We calculated the distance to the site's neighbours and change in volume per atom of 9 point defects in crystals that contain iron with PET-OMat-S, using UPET 0.3.1, and collected the results in the table.

```
crystal,crystal structure,defect,mean distance to neighbours (Å),change in volume (%)
Sr2FeRuO6,Fm-3m,"Ga-doped, cell of 40 atoms",1.99,-0.2
FeSe3C,R-3c,"B-doped, cell of 30 atoms",1.93,0.0
MnAlFe2,Immm,"Ni-doped, +0.75% biaxial strain in the (100) plane, cell of 32 atoms",2.46,0.0
LaFeBi2O6,R3,"Pb-doped, cell of 40 atoms",2.47,0.2
Fe3Ge,Cu3Au type,"Mn-doped, cell of 32 atoms",2.58,0.3
FeNi3,Cu3Au type,"Mn-doped, cell of 32 atoms",2.52,0.4
NaFe4Sb12,Im-3,"Mn-doped, cell of 34 atoms",2.65,1.0
FeCo,CsCl type,"Ag-doped, cell of 32 atoms",2.57,1.4
Fe5Ni3,C222,"20% Zn, +2% biaxial strain in the (001) plane",2.55,1.4
```

Start with the extremes: the distance to the site's neighbours is largest for Mn-doped NaFe4Sb12, at 2.65 Å, and smallest for B-doped FeSe3C, at 1.93 Å. There is a clear tendency in the table. Crystals whose change in volume per atom is larger usually have a distance to the site's neighbours that is larger. Not every pair follows this. For Fe5Ni3 with 20% Zn and Mn-doped Fe3Ge the change in volume per atom is 1.4 % and 0.3 %, and the distance to the site's neighbours is 2.55 Å and 2.58 Å, so Fe5Ni3 with 20% Zn has the larger change in volume per atom but the smaller distance to the site's neighbours.